# Survey of ionisation energy and band gap in films with (110) faces

The table lists the ionisation energy and band gap of 9 films with (110) faces, calculated with LDA in SIESTA. All structures had been relaxed with r2SCAN before these calculations.

```
crystal         crystal structure    film  ionisation energy (eV)  band gap (eV)
Cs2TlMoF6(110)              Fm-3m  10.1 Å                     3.0            0.5
NaLiSiH6(110)               F-43m   7.5 Å                     4.5            1.4
AlN(110)                rock salt  21.5 Å                     4.8            1.3
Mg2SeS(110)                P4/mmm  10.6 Å                     5.6            2.3
Ga2SeS(110)                Pmn2_1  10.4 Å                     5.7            1.4
TaRhO4(110)                I4_1md   7.1 Å                     6.8            0.2
BN(110)               zinc blende  11.5 Å                     7.0            2.4
ZrTiO4(110)                  C2/m   3.7 Å                     7.5            3.7
SnSiO4(110)                C222_1   5.1 Å                     8.5            2.6
```

At the two ends of the range in ionisation energy stand SnSiO4(110), with 8.5 eV, and Cs2TlMoF6(110), with 3.0 eV. A higher ionisation energy generally goes with a larger band gap. TaRhO4(110) and NaLiSiH6(110) depart from this. TaRhO4(110) has the higher ionisation energy (6.8 eV against 4.5 eV), yet its band gap is smaller (0.2 eV against 1.4 eV).